# Density of states near the Fermi level, mean nearest-neighbour distance and density of crystals that contain nitrogen: calculated values

This table gives calculated values of the density of states near the Fermi level, mean nearest-neighbour distance and density for 6 crystals that contain nitrogen. The calculations used PBE+SOC and were carried out in the unnamed code. Unlike the other quantities, the mean atomic mass is determined by the formula alone and was not calculated.

```
crystal          DOS within 0.2 eV of the Fermi level (states/eV per atom)  mean nearest-neighbour distance (Å)  mean atomic mass (u)  density (g/cm³)
ScN (rock salt)                                                      0.021                               2.2557                    29            4.265
TaN (wurtzite)                                                       0.210                               1.9776                    97           12.342
HfN (rock salt)                                                      0.309                               2.2730                    96           13.610
NbN (rock salt)                                                      0.504                               2.2108                    53            8.215
WN (wurtzite)                                                        0.690                               2.0034                    99           13.854
MoN (rock salt)                                                      0.869                               2.1681                    55            8.958
```

Of all the entries, WN shows the highest density (13.854 g/cm³), while ScN shows the lowest density (4.265 g/cm³). The mean atomic mass and the density vary largely in the same direction: a higher mean atomic mass usually coincides with a higher density. A counterexample is provided by TaN and HfN. With a mean atomic mass of 97 u, TaN exceeds the 96 u of HfN in this respect, yet its density is lower: 12.342 g/cm³, as opposed to 13.610 g/cm³ for HfN. Although the atoms of TaN are heavier, it is the less dense of the two, because they occupy more space: a volume per atom of 13.115 Å³ against 11.743 Å³ for HfN. Since density equals the mean atomic mass divided by the volume per atom, this larger volume accounts for the result.